The table lists mean nearest-neighbour distance and surface energy for 9 films with (311) faces. All values were obtained from PET-MAD-S 1.6 calculations in UPET 0.3.1.

```
crystal     crystal structure    film  mean nearest-neighbour distance (Å)  surface energy (J/m²)
SrF2(311)            fluorite   8.8 Å                                 2.36                    1.1
Cu(311)                   fcc  10.8 Å                                 2.47                    1.9
Al2Pd(311)       antifluorite   7.1 Å                                 2.47                    1.7
Cu3Pt(311)         Cu3Au type   5.5 Å                                 2.51                    2.0
Ru(311)                   fcc   6.9 Å                                 2.55                    3.0
AuGe2(311)           fluorite   9.3 Å                                 2.58                    0.7
Rh(311)                   fcc   6.8 Å                                 2.59                    2.6
Ta(311)                   bcc   3.5 Å                                 2.62                    2.9
Ag(311)                   fcc  12.2 Å                                 2.85                    1.1
```

No clear relation between mean nearest-neighbour distance and surface energy is apparent in this table.